This page collects calculated density and volume per atom for 12 crystals that contain calcium. The calculations were carried out in SevenNet at the SevenNet-0 level. The mean atomic mass is not a calculated result but follows from the formula.

```
crystal,structure,density (g/cm³),volume per atom (Å³),mean atomic mass (u)
Ca2TiNbO6,P4/mmm,4.190,12.6,32
CaPt3PbO8,R3m,8.634,14.2,74
CaMgAsI,Pmm2,3.037,36.4,67
Ca2CrHgS4,P4/mmm,3.662,26.1,58
Ca6Ge2SO,Fm-3m,2.899,24.8,43
Ca2SbPS6,Fm-3m,3.084,22.9,43
Ca2AuBrO2,R-3m,5.204,20.7,65
CaTiO3,Amm2,3.760,12.0,27
CaTiSnPbO6,F-43m,6.532,13.0,51
Ca2H3NO6,P-62m,2.644,10.1,16
CaSnO3,R-3,4.955,13.9,41
Ca3SeO2,P-3m1,3.584,17.9,39
```

A tendency can be seen for the volume per atom to be larger in crystals whose mean atomic mass is higher. CaPt3PbO8 and Ca6Ge2SO go against this. Although the mean atomic mass of CaPt3PbO8 (74 u) is higher than that of Ca6Ge2SO (43 u), a smaller volume per atom is obtained for CaPt3PbO8: 14.2 Å³ against 24.8 Å³. The mean volume per atom is 15.5 Å³ for the 9 crystals that contain oxygen and 28.5 Å³ for all others.